We calculate the net spin moment per atom and band gap of 6 crystals of three elements with r2SCAN, using GPAW, and collect the results in the table below. We take the mean atomic mass directly from the formula, not from the calculations.

```
crystal   structure  mean atomic mass (u)  net moment per atom (μB)  band gap (eV)
NbAlCo2     Heusler                 59.44                       0.5            0.0
BaCo2As2     I4/mmm                 81.01                       0.3            0.0
TiNbO4        I-4m2                 34.13                       0.1            0.0
HfVO4            Pc                 48.90                       0.2            0.5
NbCrF6       I4/mmm                 32.36                       0.4            0.7
MgCr2O4    I4_1/amd                 27.47                       0.0            2.6
```

Sorting by mean atomic mass, we find that the band gap mostly falls as the mean atomic mass rises. HfVO4 departs from this tendency. Its mean atomic mass is higher than that of TiNbO4 (48.90 u against 34.13 u), but its band gap is larger (0.5 eV against 0.0 eV).